The 12 magnesium vacancies in the table below were calculated with PBEsol in VASP 6.6.1, and for each we give the maximum atomic spin moment, maximum gap near the Fermi level, outward shift of the neighbours and maximum shift of a host atom.

```
crystal,crystal structure,defect,max. spin moment of an atom (μB),max. gap near the Fermi level (eV),mean outward shift of neighbours (Å),max. shift of a host atom (Å)
MgCdF4,P4/mmm,"Mg vacancy, cell of 23 atoms",0.1,4.1,0.262,0.3
MgZnO2,Cm,"Mg vacancy (site 2 of 3), cell of 35 atoms",0.2,1.9,0.238,0.3
MgZn2O3,Cm,"Mg vacancy (site 2 of 2), cell of 35 atoms",0.2,1.5,0.200,0.2
Mg4ZrTiO8,C2/m,"Mg vacancy (4-fold site), cell of 27 atoms",0.7,2.4,0.147,0.2
Mg2TiO4,Imma,"Mg vacancy (4-fold site), cell of 27 atoms",0.4,2.0,0.139,0.2
Mg2ZnO3,Pmmm,"Mg vacancy (site 1 of 3), cell of 47 atoms",0.0,2.6,0.131,0.1
Mg5CdO6,C2/m,"Mg vacancy (site 1 of 3), cell of 23 atoms",0.3,2.7,0.128,0.2
MgO,rock salt,"Mg vacancy, cell of 53 atoms",0.2,4.7,0.109,0.1
Mg5ZnO6,C2/m,"Mg vacancy (site 3 of 3), cell of 23 atoms",0.2,3.7,0.106,0.1
Mg2SiO4,Imma,"Mg vacancy (site 2 of 3), cell of 27 atoms",0.5,4.7,0.104,0.2
MgZnGeO4,Imma,"Mg vacancy, cell of 27 atoms",0.3,2.1,0.075,0.1
MgS,wurtzite,"Mg vacancy, cell of 35 atoms",0.3,3.1,0.018,0.1
```

The outward shift of the neighbours is largest for the Mg vacancy in MgCdF4 (0.262 Å) and smallest for the Mg vacancy in MgS (0.018 Å). Crystals with a larger outward shift of the neighbours tend to have a larger maximum shift of a host atom as well, though not necessarily without exceptions. Compare the Mg vacancy in Mg2ZnO3 and the Mg vacancy in Mg2SiO4. The Mg vacancy in Mg2ZnO3 has the larger outward shift of the neighbours, 0.131 Å against 0.104 Å, yet the maximum shift of a host atom of the Mg vacancy in Mg2ZnO3, at 0.1 Å, is smaller than the 0.2 Å of the Mg vacancy in Mg2SiO4.